# Crystals with the Heusler structure: lattice parameter a and density

This table holds calculated lattice parameter a and density for 9 crystals with the Heusler structure. The method is PBE, and the program is GPAW 26.7.0. Mean atomic mass comes straight from the formula, not from the calculations.

\begin{tabular}{lrrr}
\hline
crystal & mean atomic mass (u) & a (Å) & density (g/cm³) \\
\hline
LiCdAg2 & 84 & 6.6002 & 7.74 \\
LaMg2Ag & 74 & 7.2802 & 5.08 \\
LiMg2Au & 63 & 6.5831 & 5.88 \\
Al2CoAu & 77 & 6.0850 & 9.13 \\
NaTl2Bi & 160 & 7.9087 & 8.60 \\
LiIn2Ru & 84 & 6.5110 & 8.12 \\
Li2SnPb & 85 & 7.0206 & 6.52 \\
ZrCu2Au & 104 & 6.3131 & 10.96 \\
AlOs2W & 148 & 6.1593 & 16.81 \\
\hline
\end{tabular}

The lattice parameter a ranges from 6.0850 Å for Al2CoAu up to 7.9087 Å for NaTl2Bi. Crystals with a larger lattice parameter a mostly have a lower density.

Compare NaTl2Bi and LiMg2Au. The lattice parameter a of NaTl2Bi is larger, 7.9087 Å against 6.5831 Å, but its density is higher: 8.60 g/cm³ against 5.88 g/cm³. Of the crystals here, 3 contain gold. The lattice parameter a averages 6.3271 Å among them and 6.9133 Å among the rest.